### The defect formation energy and density of states near the Fermi level of point defects in crystals that contain lead

Below are the defect formation energy and density of states near the Fermi level of 12 point defects in crystals that contain lead. None of these numbers comes from experiment. They were all calculated in CP2K 2026.2 at the PBE level.

```
crystal     crystal structure                                             defect  defect formation energy (eV)  DOS within 0.4 eV of the Fermi level (states/eV per atom)
Rh6GePb                 P-6m2         Rh vacancy (site 2 of 2), cell of 23 atoms                          0.52                                                       1.03
Li3Pb                   Fm-3m                       Pb vacancy, cell of 31 atoms                          1.44                                                       0.33
LaAl2Pb2                P-3m1                Al-on-Pb antisite, cell of 30 atoms                          0.12                                                       0.44
Nb6SnPb                  Pm-3                Nb-on-Sn antisite, cell of 32 atoms                         -0.04                                                       0.98
Ti6GaPb                 P-6m2  Pb-on-Ti antisite (site 2 of 2), cell of 24 atoms                          1.32                                                       1.17
SiGe2Pb                  P3m1                       Si vacancy, cell of 35 atoms                         -0.04                                                       0.22
ZrFe2PbO6                  R3  Pb-on-Fe antisite (site 2 of 2), cell of 30 atoms                          0.97                                                       0.27
Na2Au2GePb                 Cm         Na vacancy (site 2 of 2), cell of 23 atoms                          1.26                                                       0.33
Ag5Pb2O6                P-31m                        O vacancy, cell of 25 atoms                          1.70                                                       0.18
RhPb2                  I4/mcm                Pb-on-Rh antisite, cell of 24 atoms                          1.66                                                       0.58
ZnPb                CsCl type                Zn-on-Pb antisite, cell of 32 atoms                         -0.66                                                       0.44
Pd3Pb2As                 R-3m                       As vacancy, cell of 23 atoms                          1.61                                                       0.52
```

In this set, the O vacancy in Ag5Pb2O6 has the highest defect formation energy: 1.70 eV. The Zn-on-Pb antisite in ZnPb lies at the other end, with -0.66 eV. Now compare density of states near the Fermi level and defect formation energy. In this table there is no clear relation between them. These are neutral defects. Their energies are given for atoms exchanged with the pure elements.